Crystals that contain cobalt and their maximum atomic spin moment, density and mean nearest-neighbour distance

We calculated the maximum atomic spin moment, density and mean nearest-neighbour distance of 13 crystals that contain cobalt with r2SCAN, using the unnamed plane-wave code, and collected the results in the table. The mean atomic mass column needs no calculation of the crystal. The formula fixes it.

| crystal | mean atomic mass (u) | max. spin moment of an atom (μB) | density (g/cm³) | mean nearest-neighbour distance (Å) |
|---|---|---|---|---|
| Co3Ni2Pt (I4_1/amd) | 82 | 2.039 | 11.7 | 2.478 |
| CsLiCoF4 (P4/mmm) | 39 | 2.521 | 4.1 | 2.159 |
| Co2Ni4Pt3 (C2/m) | 104 | 2.123 | 14.0 | 2.521 |
| GaFe2Co (F-43m) | 60 | 2.785 | 8.5 | 2.480 |
| HfVCo2 (P4/mmm) | 87 | 1.313 | 10.3 | 2.630 |
| GaFeCo2 (Heusler) | 61 | 2.949 | 8.9 | 2.456 |
| FeCoNi4Pt3 (Cm) | 104 | 3.273 | 13.8 | 2.543 |
| MgCoHg2O4 (Cm) | 69 | 2.419 | 8.0 | 2.032 |
| Ti4Al3CoCu8 (P4/mmm) | 52 | 1.806 | 6.5 | 2.551 |
| SrCo2O3 (Cmmm) | 42 | 1.157 | 5.4 | 1.985 |
| AlCo2 (P-3m1) | 48 | 2.239 | 7.0 | 2.435 |
| CoCu2Ag (P3m1) | 73 | 2.070 | 9.4 | 2.550 |
| CoAu (P4/mmm) | 128 | 2.109 | 14.5 | 2.741 |

There is a clear tendency in the table. Crystals whose mean atomic mass is higher usually have a mean nearest-neighbour distance that is larger. One pair that goes against it is Co3Ni2Pt (mean atomic mass 82 u, mean nearest-neighbour distance 2.478 Å) and Ti4Al3CoCu8 (mean atomic mass 52 u, mean nearest-neighbour distance 2.551 Å). Co3Ni2Pt has the higher mean atomic mass, yet its mean nearest-neighbour distance is smaller. The largest mean nearest-neighbour distance in the table belongs to CoAu (2.741 Å), the smallest to SrCo2O3 (1.985 Å).